The table lists the density of states near the Fermi level, surface energy, work function and band gap of 8 films with (110) faces, all calculated with WC in SIESTA.

| crystal | crystal structure | film | DOS within 0.2 eV of the Fermi level (states/eV per atom) | surface energy (J/m²) | work function (eV) | band gap (eV) |
|---|---|---|---|---|---|---|
| BaCa(110) | CsCl type | 9.8 Å | 1.21 | 0.60 | 1.143 | 0.0 |
| LaH2(110) | fluorite | 9.9 Å | 0.30 | 1.00 | 1.554 | 0.0 |
| Ti(110) | fcc | 18.6 Å | 1.64 | 2.23 | 2.668 | 0.0 |
| LuS(110) | rock salt | 9.4 Å | 0.67 | 1.35 | 2.726 | 0.0 |
| LiPd2Sb(110) | Heusler | 9.0 Å | 0.49 | 0.96 | 4.096 | 0.0 |
| Al3Rh(110) | P4/mmm | 10.1 Å | 0.60 | 1.74 | 4.348 | 0.0 |
| FeNi(110) | P4/mmm | 5.2 Å | 1.02 | 3.07 | 4.382 | 0.0 |
| ZnNi(110) | P4/mmm | 5.8 Å | 0.54 | 2.26 | 4.454 | 0.0 |

On the whole, the work function is larger where the surface energy is higher, although the rule is not strict. One exception is Ti(110), which has a higher surface energy than LiPd2Sb(110) (2.23 J/m² against 0.96 J/m²) but a smaller work function (2.668 eV against 4.096 eV).